## Table of formation energy, volume per atom and density for crystals that contain ruthenium

In this experiment 11 crystals that contain ruthenium were calculated with PBE in the unnamed code, and their formation energy, volume per atom and density are set out below. The mean atomic mass is fixed by the composition and is not an outcome of the calculations.

| crystal | structure | formation energy (eV/atom) | volume per atom (Å³) | density (g/cm³) | mean atomic mass (u) |
|---|---|---|---|---|---|
| Au4Ru | R-3m | 0.200 | 17.132 | 17.23 | 178 |
| Ag2Ir3Ru5 | Cmmm | 0.397 | 14.731 | 14.63 | 130 |
| TiTaRu2 | P2/m | -0.172 | 15.833 | 11.30 | 108 |
| NiCu2Ru | Cm | 0.189 | 12.286 | 9.69 | 72 |
| RuWO4 | P-42_1m | -1.579 | 11.043 | 8.74 | 58 |
| AlRu | CsCl type | -0.646 | 13.550 | 7.85 | 64 |
| Ru6MoSi6 | P6/mmm | -0.248 | 14.286 | 7.79 | 67 |
| Ba2RuSnO6 | Fm-3m | -1.905 | 13.946 | 7.03 | 59 |
| TiAl3Ru2 | Pmmm | -0.517 | 14.453 | 6.34 | 55 |
| BaSrTiRuO6 | P4_2/mmc | -2.450 | 12.596 | 6.19 | 47 |
| Al2Ru | Fddd | -0.699 | 14.045 | 6.11 | 52 |

The highest density belongs to Au4Ru (17.23 g/cm³) and the lowest to Al2Ru (6.11 g/cm³). On the whole, the density is higher where the mean atomic mass is higher. A departure from this is found for Ru6MoSi6 and RuWO4. Although the mean atomic mass of Ru6MoSi6 is higher (67 u versus 58 u), its density is lower (7.79 g/cm³ versus 8.74 g/cm³). Because the atoms of Ru6MoSi6 take up more room than those of RuWO4, at 14.286 Å³ compared with 11.043 Å³, Ru6MoSi6 is the less dense of the two in spite of its heavier atoms. A mean density of 6.77 g/cm³ is found for the 3 crystals that contain aluminium, and of 10.33 g/cm³ for the rest.